Table of elastic constant C13 and effective electron mass for crystals of space group P-3m1

Listed below are 13 crystals of space group P-3m1 with their elastic constant C13 and effective electron mass. All values were calculated with PBEsol in VASP 6.6.1.

```
crystal     C13 (GPa)  electron mass (mₑ)
Si2Ge           37.66                 0.3
Sc2GaInO6       85.66                 0.3
RbAu3Se2        12.46                 0.3
K2AgBr3         18.77                 0.3
SrCa2Se3        33.07                 0.4
CaAl2C2         48.99                 0.4
Y2Se3           53.03                 0.4
Cs2LiGaH6        1.51                 0.4
CsRbCl2         10.78                 0.4
BaCaLi2As2      25.11                 0.4
Li2CuI3         18.27                 0.5
K3NaTe2O8       11.24                 0.5
ScAlCu2O4      108.05                 0.6
```

Of all crystals listed, ScAlCu2O4 has the highest elastic constant C13, at 108.05 GPa, and Cs2LiGaH6 the lowest, at 1.51 GPa. Within this table, the effective electron mass gives no clear indication of the elastic constant C13. For the 3 crystals that contain oxygen, the mean elastic constant C13 is 68.32 GPa. For the remaining ones, it is 25.96 GPa.

Some of the crystals here exist only on paper, and calculations of this kind cannot show whether all of them can be made.